Crystals of three elements: volume per atom, band gap and density

Values of volume per atom, band gap and density for 8 crystals of three elements are given below. They were computed with SIESTA using WC. Unlike the other columns, mean atomic mass does not come from the calculations but from the formula.

| crystal | structure | mean atomic mass (u) | volume per atom (Å³) | band gap (eV) | density (g/cm³) |
|---|---|---|---|---|---|
| HfNiGe2 | Pmmn | 95.6 | 15.5 | 0.00 | 10.27 |
| La2PtO4 | I4/mmm | 76.7 | 14.7 | 0.00 | 8.68 |
| AlNi2Mo | Heusler | 60.1 | 12.6 | 0.00 | 7.92 |
| Cd2HgTe3 | I-4m2 | 134.7 | 33.9 | 0.34 | 6.59 |
| ZnSnN2 | Pna2_1 | 53.0 | 13.6 | 0.22 | 6.45 |
| RbAgO | I4/mmm | 69.8 | 23.9 | 1.44 | 4.84 |
| Mg2ZrO4 | spinel | 29.1 | 11.6 | 4.46 | 4.16 |
| Ca4ClF7 | Pm | 27.4 | 15.0 | 6.05 | 3.04 |

In most cases, the higher the density, the smaller the band gap. The tendency does not hold for Cd2HgTe3 compared with ZnSnN2. Although Cd2HgTe3 has the higher density (6.59 g/cm³, against 6.45 g/cm³ for ZnSnN2), its band gap of 0.34 eV is larger than the 0.22 eV of ZnSnN2. Band gaps from WC generally underestimate measured values.